For 7 crystals that contain indium, the minimum direct gaps were calculated with LAK, using VASP, and are listed in the table. The crystal structures had been relaxed with HSE06 before these calculations. Mean atomic masses are derived from the formulas and are not outputs of the calculations.

```
crystal     structure  minimum direct gap (eV)  mean atomic mass (u)
Sc2InN3          C2/c                      2.1                 41.13
In2O3            R-3c                      2.2                 55.53
CuInS2          I-42d                      0.7                 60.62
InCuSi2O6          R3                      1.0                 33.05
Ga2In3P5        I-4m2                      1.9                 63.88
Sc3In3WO12         R3                      3.6                 45.01
InS            I4/mmm                      1.9                 73.44
```

The minimum direct gap ranges from 0.7 eV for CuInS2 to 3.6 eV for Sc3In3WO12. Knowing the minimum direct gap of a crystal here says little about its mean atomic mass.